Each row is one of 6 crystals that contain nitrogen. The columns give the longitudinal speed of sound, Debye temperature and minimum optical phonon frequency. These were calculated in the unnamed plane-wave code with PBE.

| crystal | longitudinal speed of sound (km/s) | elastic Debye temperature (K) | min. optical phonon at Γ (cm⁻¹) |
|---|---|---|---|
| ZrGeN2 (R-3m) | 6.8 | 551 | -162 |
| In3BN4 (Cmc2_1) | 5.9 | 443 | 74 |
| Sc2CN (P4/mmm) | 9.0 | 760 | 236 |
| MgGeN2 (P3m1) | 7.2 | 584 | 158 |
| Sc8Al2GaInN12 (P-1) | 8.7 | 760 | 117 |
| ZrHfN2 (Pmmn) | 6.7 | 559 | 139 |

The minimum optical phonon frequency ranges from -162 cm⁻¹ for ZrGeN2 to 236 cm⁻¹ for Sc2CN. Crystals with a higher minimum optical phonon frequency mostly have a higher Debye temperature. The tendency does not hold for MgGeN2 and Sc8Al2GaInN12. The minimum optical phonon frequency of MgGeN2 is higher (158 cm⁻¹, against 117 cm⁻¹ for Sc8Al2GaInN12). Its Debye temperature is lower (584 K, against 760 K).

In the table, a negative phonon frequency stands for an imaginary frequency. An imaginary frequency means that the structure is not stable in this form.